# Films that contain carbon: density of states near the Fermi level, work function and mean nearest-neighbour distance

This record gives calculated density of states near the Fermi level, work function and mean nearest-neighbour distance for 13 films that contain carbon. The calculations were run in VASP 6.6.1 with PBEsol.

```
crystal,crystal structure,film,DOS within 0.2 eV of the Fermi level (states/eV per atom),work function (eV),mean nearest-neighbour distance (Å)
Zr2HfCN2(010),Imm2,4.6 Å,0.5,2.47,2.200
LaC2(110),I4/mmm,11.0 Å,0.4,2.53,1.737
Zr2TaC2N(001),I4/mmm,6.8 Å,0.3,3.14,2.189
HfTiC(11-20),R3m,4.8 Å,1.1,3.36,2.074
Mo2C(001),Pbcn,7.8 Å,0.8,3.75,2.059
Hf3Nb2C5(001),–,"12 Å, Nb at the surface",0.2,3.79,2.175
Ti2C(001),Fd-3m,6.4 Å,0.8,3.87,2.062
ZrVC2(11-20),R-3m,4.7 Å,0.5,3.88,2.066
Hf2SiC(100),Imm2,6.2 Å,0.7,3.91,2.166
ZrHfC2(110),P4/mmm,9.3 Å,0.2,4.10,2.267
W6C5(110),C2/m,4.4 Å,0.5,4.34,2.018
Fe2C(001),Pnnm,4.2 Å,1.0,4.69,1.861
Nb3WC4(110),–,"13 Å, W at the surface",0.4,4.83,2.153
```

The work function ranged from 2.47 eV for Zr2HfCN2(010) to 4.83 eV for Nb3WC4(110). The work function and the mean nearest-neighbour distance appeared unrelated for this set.